# Films that contain mercury: surface energy, electron affinity, ionisation energy and minimum direct gap

Listed below are 8 films that contain mercury together with their surface energy, electron affinity, ionisation energy and minimum direct gap, as obtained from calculations with PBEsol in Quantum ESPRESSO 7.5.

| crystal | crystal structure | film | surface energy (J/m²) | electron affinity (eV) | ionisation energy (eV) | minimum direct gap (eV) |
|---|---|---|---|---|---|---|
| Cd2Hg2Te3Se(11-20) | P3m1 | 6.8 Å | 0.2 | 4.08 | 5.39 | 1.312 |
| HgPbTeS(11-20) | R3m | 4.8 Å | 0.2 | 3.50 | 5.21 | 1.814 |
| Mg2HgTe2Se(100) | Imm2 | 9.0 Å | 0.3 | 4.01 | 5.49 | 1.472 |
| HgSe(10-10) | P3_121 | 13.5 Å | 0.3 | 4.75 | 5.63 | 0.970 |
| Cd2HgSeS2(11-20) | P3m1 | 6.3 Å | 0.4 | 4.32 | 5.63 | 1.312 |
| Cd4HgS5(11-20) | R3m | 8.3 Å | 0.4 | 4.50 | 5.87 | 1.371 |
| AlGaHgO4(11-20) | R3m | 4.7 Å | 0.4 | 5.00 | 6.83 | 1.849 |
| K2HgO2(100) | I4/mmm | 5.8 Å | 0.5 | 2.50 | 3.08 | 0.584 |

Of all crystals listed, AlGaHgO4(11-20) shows the highest ionisation energy (6.83 eV). At the other end of the range stands K2HgO2(100), with 3.08 eV. In general, the electron affinity is larger where the ionisation energy is higher. Against this tendency, Mg2HgTe2Se(100) has a higher ionisation energy than Cd2Hg2Te3Se(11-20) (5.49 eV and 5.39 eV) but a smaller electron affinity (4.01 eV and 4.08 eV).